Calculated band gaps: crystals of space group Cmmm

The table below collects the band gaps for 8 crystals of space group Cmmm, computed with PBE in GPAW 26.7.0. These calculations start from structures relaxed earlier with another method, namely PBEsol. One column doesn't come from the calculations at all. The mean atomic mass follows directly from each formula.

\begin{tabular}{lrr}
\hline
crystal & mean atomic mass (u) & band gap (eV) \\
\hline
SiGe2SnO8 & 35 & 1.84 \\
TiW & 116 & 0.00 \\
Y2ScAlN4 & 38 & 0.42 \\
TiSiO4 & 23 & 1.16 \\
TaCrS4 & 60 & 0.00 \\
GeTeSe4 & 86 & 0.00 \\
BaCaZr2O6 & 46 & 3.19 \\
GeSn3O8 & 46 & 0.99 \\
\hline
\end{tabular}

If we take just the 4 crystals that contain oxygen, their band gap averages 1.79 eV, against 0.10 eV for the other crystals. On the whole, mean atomic mass and band gap pull in opposite directions, in the sense that crystals whose mean atomic mass is higher mostly have a smaller band gap. Not every pair fits. With 46 u, BaCaZr2O6 has a higher mean atomic mass than TiSiO4 (23 u), and still its band gap of 3.19 eV is larger than that of TiSiO4, 1.16 eV.